**Calculated volume per atom and formation energy of crystals that contain aluminium**

The table below lists the volume per atom and formation energy of 8 crystals that contain aluminium, as I calculated them with SevenNet-0 in SevenNet. No calculation was needed for the mean atomic mass, since the formula fixes it.

| crystal | structure | volume per atom (Å³) | formation energy (eV/atom) | mean atomic mass (u) |
|---|---|---|---|---|
| YAl3O6 | R3 | 9.89 | −3.1025 | 26.58 |
| GaAlN2 | R3m | 11.19 | −0.9819 | 31.18 |
| Al4GaInN6 | P3m1 | 11.69 | −0.9805 | 31.38 |
| AlBiO3 | R3 | 12.37 | −1.9757 | 56.79 |
| AlW3 | P2/m | 15.80 | −0.0667 | 144.63 |
| ScAl2GaAs4 | P4/mmm | 19.54 | −0.4703 | 58.54 |
| AlSb | rock salt | 23.77 | −0.0107 | 74.37 |
| Al2In3Sb5 | Imm2 | 33.94 | −0.1373 | 100.72 |

No crystal here has a volume per atom above that of Al2In3Sb5 (33.94 Å³) or below that of YAl3O6 (9.89 Å³). Where the mean atomic mass is higher, the volume per atom tends to be larger too. The tendency does not hold for AlW3 and AlSb. The mean atomic mass of AlW3 is higher (144.63 u against 74.37 u), but its volume per atom (15.80 Å³) is smaller than that of AlSb (23.77 Å³).